## Memo on lattice parameter b and density of crystals of space group Fmm2 that contain nitrogen

The lattice parameter b and density of 7 crystals of space group Fmm2 that contain nitrogen are tabulated below. I obtained them from calculations with PBEsol, carried out in the unnamed plane-wave code. These results say nothing about whether each crystal can be made. Some of the listed ones exist only on paper.

| crystal | b (Å) | density (g/cm³) |
|---|---|---|
| Ta2V2C3N | 5.8314 | 10.610 |
| Nb4CN3 | 5.9181 | 8.192 |
| CrW3C2N2 | 5.6661 | 14.075 |
| Nb4C3N | 6.0126 | 7.853 |
| AlGaIn2As2N2 | 7.8699 | 5.717 |
| Sc7AlN8 | 8.8634 | 3.696 |
| Ta2V2CN3 | 5.7336 | 11.061 |

Sorted by density, the crystals appear in exactly the reverse order of a sort by lattice parameter b. Of all entries, CrW3C2N2 shows the highest density (14.075 g/cm³), while Sc7AlN8 shows the lowest density (3.696 g/cm³).